Table of mean nearest-neighbour distance, surface energy and work function for films with (010) faces

For 10 films with (010) faces, the mean nearest-neighbour distance, surface energy and work function were calculated with PBE, using the unnamed plane-wave code. The table collects the results.

```
crystal	crystal structure	film	mean nearest-neighbour distance (Å)	surface energy (J/m²)	work function (eV)
TiMo(010)	Cmmm	7.0 Å	2.68	2.20	4.657
CaSb2(010)	P2_1/m	8.6 Å	3.01	0.46	3.784
TaWMo2(010)	Cmm2	4.6 Å	2.59	2.75	4.537
CuAuSn8(010)	C222	6.1 Å	2.77	0.27	3.713
Cu3AuSn4(010)	C2/m	8.5 Å	2.63	0.74	4.442
Al6CoIr5(010)	Cmmm	12.7 Å	2.53	1.79	4.988
TiAl2(010)	Cmmm	12.2 Å	2.73	1.56	4.245
CoNiGe2(010)	Pmn2_1	21.3 Å	2.35	2.09	4.640
ZrNb2(010)	Fmmm	4.9 Å	2.80	1.75	4.339
YbBiSb(010)	Amm2	6.9 Å	3.17	0.68	3.818
```

The mean nearest-neighbour distance ranges from 2.35 Å for CoNiGe2(010) to 3.17 Å for YbBiSb(010). Crystals with a larger mean nearest-neighbour distance mostly have a smaller work function. TiMo(010) and TaWMo2(010) go against the tendency. With 2.68 Å against 2.59 Å, the mean nearest-neighbour distance of TiMo(010) is larger, while its work function, 4.657 eV, is larger than that of TaWMo2(010), 4.537 eV. The trend also fails for YbBiSb(010) relative to CuAuSn8(010). Although its mean nearest-neighbour distance is larger (3.17 Å versus 2.77 Å), YbBiSb(010) has a work function of 3.818 eV, which is larger than the 3.713 eV of CuAuSn8(010).